Crystals of three elements and their calculated maximum atomic spin moment and mean nearest-neighbour distance

Using SIESTA at the PBEsol level, the maximum atomic spin moment and mean nearest-neighbour distance were computed for 7 crystals of three elements, and the table below reports them.

| crystal | structure | max. spin moment of an atom (μB) | mean nearest-neighbour distance (Å) |
|---|---|---|---|
| VWO5 | Pmn2_1 | 0.670 | 1.81 |
| MnZnTe2 | R3m | 4.665 | 2.67 |
| Mn3Zn2Cd | Cmmm | 3.174 | 2.63 |
| MnFeTe2 | P-3m1 | 3.428 | 2.63 |
| MnCdTe2 | P-4m2 | 4.637 | 2.74 |
| HfVP2 | Imm2 | 0.000 | 2.45 |
| Mn3Zn2Ag | Cmmm | 3.414 | 2.64 |

The two properties tend to move together: where the maximum atomic spin moment is larger, the mean nearest-neighbour distance is usually larger too. The comparison between VWO5 and HfVP2 departs from this pattern, since VWO5 has the larger maximum atomic spin moment, 0.670 μB against 0.000 μB, while its mean nearest-neighbour distance is smaller, 1.81 Å against 2.45 Å. Among all entries, MnCdTe2 shows the largest mean nearest-neighbour distance and VWO5 the smallest mean nearest-neighbour distance, with values of 2.74 Å and 1.81 Å respectively.